The table lists elastic constant C13, elastic constant C33, elastic constant C12 and minimum optical phonon frequency for 14 crystals of two elements. We compute every value with PET-MAD-S 1.6, running UPET.

| crystal | C13 (GPa) | C33 (GPa) | C12 (GPa) | min. optical phonon at Γ (cm⁻¹) |
|---|---|---|---|---|
| NaIn2 (P6_3/mmc) | 18.6 | 39.38 | 19.4 | 53.12 |
| GaPb4 (I4/mmm) | 41.1 | 52.23 | 36.3 | 21.30 |
| Th3Al2 (P4/mbm) | 57.0 | 52.28 | 37.4 | 47.32 |
| Zn5Sn7 (I4mm) | 42.5 | 70.49 | 61.5 | 14.67 |
| ZnSe (wurtzite) | 34.9 | 116.95 | 43.3 | 54.58 |
| Ti3Pd2 (I4/mmm) | 112.0 | 154.75 | 108.5 | 109.79 |
| Nb7V (I4/mmm) | 96.5 | 157.92 | 120.2 | 96.13 |
| Si5Ge (P3m1) | 40.1 | 172.58 | 50.2 | 58.06 |
| ZrHf5 (P-6m2) | 33.4 | 192.06 | 60.5 | 37.80 |
| V3Pd2 (I4/mmm) | 140.3 | 208.38 | 138.5 | 105.17 |
| NbMo2 (P-3m1) | 122.8 | 246.49 | 108.8 | 166.31 |
| TiMo3 (P4/mmm) | 100.1 | 251.38 | 99.8 | 145.20 |
| NbMo3 (P4/mmm) | 96.2 | 290.12 | 131.7 | 135.12 |
| GeO2 (rutile) | 168.5 | 560.40 | 164.9 | 169.41 |

If we scan the minimum optical phonon frequency column, GeO2 comes out on top and Zn5Sn7 ends up at the bottom. When the minimum optical phonon frequency goes up, the elastic constant C33 mostly goes up with it. Not every pair follows it. NaIn2 has a minimum optical phonon frequency of 53.12 cm⁻¹ and Zn5Sn7 one of 14.67 cm⁻¹, but the elastic constant C33 of NaIn2 is 39.38 GPa, which is lower than the 70.49 GPa of Zn5Sn7. We also see it for ZnSe compared with ZrHf5: ZnSe has the higher minimum optical phonon frequency, 54.58 cm⁻¹ to 37.80 cm⁻¹, while its elastic constant C33 of 116.95 GPa is lower than the 192.06 GPa we get for ZrHf5. With 166.31 cm⁻¹ for NbMo2 and 169.41 cm⁻¹ for GeO2, the minimum optical phonon frequency barely differs, yet we get 246.49 GPa and 560.40 GPa for the elastic constant C33.